**Overview of the calculated Young's modulus, volume per atom, Debye temperature and elastic constant C33 of crystals that contain zirconium**

Calculations with MACE-MPA-0 in MACE were carried out for 11 crystals that contain zirconium. The resulting Young's modulus, volume per atom, Debye temperature and elastic constant C33 are summarized in the table.

```
crystal             Young's modulus (GPa)  volume per atom (Å³)  elastic Debye temperature (K)  C33 (GPa)
Zr2Hf3O10 (I4/mmm)                    255                  11.1                          495.9     550.49
ZrHfN2 (P4/mmm)                       323                  11.9                          504.2     507.84
Zr3HfW2N6 (P-3m1)                     270                  11.6                          452.8     469.64
MgZrAl2O6 (P4/mmm)                    304                   9.7                          804.6     372.25
Sr2ZrNbO6 (P4/m)                      193                  14.0                          514.0     321.36
ZrHfSiGeO8 (I-4)                      239                  10.4                          564.7     298.09
La4ZrSi2O12 (R-3)                     171                  12.0                          457.9     233.52
Zr3N (R-3c)                           147                  18.2                          369.1     231.34
Zr5SnN8 (R-3m)                        149                  13.8                          427.8     225.49
Zr2FeCuO6 (R3)                        134                  12.2                          439.2     190.05
ZrCdO3 (R3c)                          158                  13.5                          434.2     187.59
```

Crystals with a higher Young's modulus tend to have a higher Debye temperature as well. Counter to the trend, Zr3HfW2N6 shows a Debye temperature of 452.8 K, which is lower than the 514.0 K found for Sr2ZrNbO6, even though Zr3HfW2N6 has the higher Young's modulus (270 GPa against 193 GPa). Values of the Debye temperature range from 369.1 K for Zr3N to 804.6 K for MgZrAl2O6.